The band gaps given here for 15 crystals that contain gallium came from WC calculations run in SIESTA. The structures used here had first been relaxed with r2SCAN. The mean atomic mass in the table was not a result of the calculations but followed from the formula.

\begin{tabular}{lrrr}
\hline
crystal & structure & band gap (eV) & mean atomic mass (u) \\
\hline
LiGaPdF6 & P-31c & 0.00 & 33.0 \\
Al3GaCu4O8 & C2/m & 1.70 & 33.3 \\
AlGa3Cu4O8 & C2/m & 1.18 & 38.6 \\
V4AlGaBi2O16 & P1 & 1.94 & 40.6 \\
GaN & wurtzite & 1.91 & 41.9 \\
GaInO3 & R3c & 1.61 & 46.5 \\
AlGaIn2N4 & R3m & 0.60 & 47.8 \\
GaAlAs2 & R3m & 0.88 & 61.6 \\
Ga4SbAs4N & R3m & 0.00 & 71.4 \\
GaIn4As2P3 & Imm2 & 0.23 & 77.2 \\
Ga7Sb2As5 & R3m & 0.00 & 79.0 \\
BaZn3Ga & I4mm & 0.00 & 80.6 \\
SrGa3Pd & Cmcm & 0.00 & 80.6 \\
AlGaCu10Hg4 & Cmmm & 0.00 & 95.9 \\
AlGaBi2 & R3m & 0.00 & 128.7 \\
\hline
\end{tabular}

Where the band gap was larger, the mean atomic mass was mostly lower. GaAlAs2 and LiGaPdF6 did not fit this. The band gap of GaAlAs2 was larger (0.88 eV against 0.00 eV), but its mean atomic mass, 61.6 u, was higher than the 33.0 u of LiGaPdF6. The 4 crystals that contain oxygen had a mean band gap of 1.61 eV, the others one of 0.33 eV.